Let's start with the table. It has 8 crystals that contain gallium, and the mean nearest-neighbour distance, formation energy and density for each come from calculations with PBEsol in VASP.

| crystal | mean nearest-neighbour distance (Å) | formation energy (eV/atom) | density (g/cm³) |
|---|---|---|---|
| Ga3InP4 (Amm2) | 2.377 | -0.3276 | 4.35 |
| Al5GaSbAs3P2 (Cm) | 2.425 | -0.3619 | 3.69 |
| Ga2In5As6P (R3m) | 2.545 | -0.2076 | 5.40 |
| AlGa5Sb6 (R3) | 2.646 | -0.1075 | 5.34 |
| SrCaGa8 (Cmmm) | 2.685 | -0.4192 | 5.67 |
| Ga3In4Sb7 (R3m) | 2.719 | -0.0728 | 5.63 |
| YGaPb (P-62m) | 2.867 | -0.4232 | 8.43 |
| Al2GaIn5Sb8 (Cm) | 2.920 | 0.0094 | 6.88 |

For density, the two ends are YGaPb at 8.43 g/cm³ and Al5GaSbAs3P2 at 3.69 g/cm³. A crystal with a larger mean nearest-neighbour distance here usually also has a higher density, though it isn't a strict rule.

Not every crystal fits, though. Al5GaSbAs3P2 has a mean nearest-neighbour distance of 2.425 Å against 2.377 Å for Ga3InP4, but its density, at 3.69 g/cm³, is lower than the 4.35 g/cm³ of Ga3InP4. The 3 crystals that contain phosphorus have a mean density of 4.48 g/cm³, and the rest have one of 6.39 g/cm³.